**Lattice parameter b, transverse speed of sound, Poisson's ratio and bulk modulus across crystals of space group P2/m that contain selenium**

The table lists the lattice parameter b, transverse speed of sound, Poisson's ratio and bulk modulus of 7 crystals of space group P2/m that contain selenium, calculated with SevenNet-0 in SevenNet.

```json
[
  {"crystal": "Sn4Pb2Te3Se3", "b (Å)": 4.465, "transverse speed of sound (km/s)": 1.6, "Poisson's ratio": 0.295, "bulk modulus (GPa)": 37.8},
  {"crystal": "Pb6SeS5", "b (Å)": 4.273, "transverse speed of sound (km/s)": 1.7, "Poisson's ratio": 0.301, "bulk modulus (GPa)": 48.3},
  {"crystal": "Sn4TeSeS2", "b (Å)": 4.252, "transverse speed of sound (km/s)": 1.8, "Poisson's ratio": 0.315, "bulk modulus (GPa)": 43.4},
  {"crystal": "Mg2ZnCd3Se6", "b (Å)": 3.986, "transverse speed of sound (km/s)": 1.8, "Poisson's ratio": 0.252, "bulk modulus (GPa)": 30.7},
  {"crystal": "Ge6SeS5", "b (Å)": 3.849, "transverse speed of sound (km/s)": 2.1, "Poisson's ratio": 0.291, "bulk modulus (GPa)": 41.1},
  {"crystal": "TaNb3Se8", "b (Å)": 3.532, "transverse speed of sound (km/s)": 2.4, "Poisson's ratio": 0.191, "bulk modulus (GPa)": 45.6},
  {"crystal": "La4SeSO4", "b (Å)": 4.087, "transverse speed of sound (km/s)": 2.7, "Poisson's ratio": 0.295, "bulk modulus (GPa)": 88.4}
]
```

Sn4Pb2Te3Se3 tops the table in lattice parameter b with 4.465 Å, while TaNb3Se8 is at the bottom with 3.532 Å. Where the lattice parameter b is larger, the Poisson's ratio is usually higher too. Sn4Pb2Te3Se3 goes against this: its lattice parameter b is larger than that of Sn4TeSeS2 (4.465 Å against 4.252 Å), yet its Poisson's ratio is lower (0.295 against 0.315).